### Films that contain iron: work function, density of states near the Fermi level and maximum atomic spin moment

This table gives calculated values of the work function, density of states near the Fermi level and maximum atomic spin moment for 10 films that contain iron, with every calculation done in SIESTA at the BLYP level. Before these calculations, the structures of the crystals had been relaxed with a different method, PBEsol.

```
crystal,crystal structure,film,work function (eV),DOS within 0.2 eV of the Fermi level (states/eV per atom),max. spin moment of an atom (μB)
FeCoPt2(110),Pmmm,6.5 Å,4.61,1.00,3.118
FeCoNi(100),I4mm,4.9 Å,3.83,1.17,2.877
TiFeSb(110),half-Heusler,4.2 Å,3.45,0.78,1.012
FeCo2NiB2(110),Fmm2,3.6 Å,3.99,0.96,2.708
MnFe3NiPt(110),P4mm,5.4 Å,4.12,1.15,3.785
Fe5Co(010),Cmmm,17.9 Å,4.26,0.73,2.638
Fe3Si(110),Fm-3m,3.9 Å,4.16,1.08,2.653
MnFe6(100),C2/m,4.4 Å,3.61,1.29,2.738
FePd(110),P4/mmm,3.8 Å,4.11,0.98,3.129
FeNiPd(010),Imm2,8.8 Å,4.03,1.02,3.147
```

Knowing the work function of a crystal in this table does not give a clear indication of its maximum atomic spin moment. The two ends of the range of work function are FeCoPt2(110), with the largest work function of 4.61 eV, and TiFeSb(110), with the smallest work function of 3.45 eV. With a work function of 4.12 eV, MnFe3NiPt(110) is very close to Fe3Si(110) at 4.16 eV, yet the maximum atomic spin moment of MnFe3NiPt(110) is 3.785 μB compared with 2.653 μB for Fe3Si(110).